**Calculated shear modulus and volume per atom of crystals of space group P4/mmm**

Using VASP at the PBE level, we obtain the shear modulus and volume per atom for 10 crystals of space group P4/mmm. The table below summarizes them.

\begin{tabular}{lrr}
\hline
crystal & shear modulus (GPa) & volume per atom (Å³) \\
\hline
HfAl2PbO6 & 118.94 & 10.4 \\
GaH2F & 41.15 & 11.8 \\
LuYN2 & 131.82 & 14.1 \\
PdIr & 114.60 & 14.8 \\
AlMo3 & 75.67 & 15.6 \\
Sr2PH & 26.31 & 25.2 \\
SnPbTe2 & 25.82 & 34.2 \\
NaLaSbI & 18.43 & 35.1 \\
NaLaBiI & 17.17 & 36.2 \\
K4SeS & 9.00 & 36.7 \\
\hline
\end{tabular}

The volume per atom spans a range from 10.4 Å³ for HfAl2PbO6 to 36.7 Å³ for K4SeS. A larger volume per atom tends to go with a lower shear modulus in this table. One exception concerns PdIr and GaH2F: PdIr has the larger volume per atom, 14.8 Å³ compared with 11.8 Å³, but its shear modulus, 114.60 GPa, is higher than the 41.15 GPa of GaH2F. As a rule, PBE yields slightly larger volumes than measurement and therefore slightly smaller densities.